**Crystals of space group C222 that contain tin: density, density of states near the Fermi level and volume per atom**

The workflow computed density, density of states near the Fermi level and volume per atom for 9 crystals of space group C222 that contain tin. It used r2SCAN as the method and VASP as the program. The results are collected in the following table. The mean atomic mass is not a calculated result. It follows directly from the chemical formula.

```
crystal   density (g/cm³)  DOS within 0.2 eV of the Fermi level (states/eV per atom)  volume per atom (Å³)  mean atomic mass (u)
PdPtSn8               8.6                                                      0.343                24.115                 125.1
NiPdSn8               7.9                                                      0.346                23.380                 111.5
CoAgSn8               7.8                                                      0.370                23.846                 111.6
NiAgSn8               7.7                                                      0.386                24.166                 111.6
SiGeSn2               6.3                                                      0.397                22.337                  84.5
CoNiSn8               7.8                                                      0.397                22.744                 106.7
AgAuSn8               8.1                                                      0.428                25.633                 125.5
AuSn2Sb2              8.5                                                      0.435                26.424                 135.6
Sn5Pb3                8.6                                                      0.486                29.315                 151.9
```

As a rule, the mean atomic mass is higher in crystals whose density is higher. PdPtSn8 and AuSn2Sb2 are an example of an exception. Although the density of PdPtSn8 is higher, at 8.6 g/cm³ against 8.5 g/cm³, its mean atomic mass is lower, at 125.1 u against 135.6 u.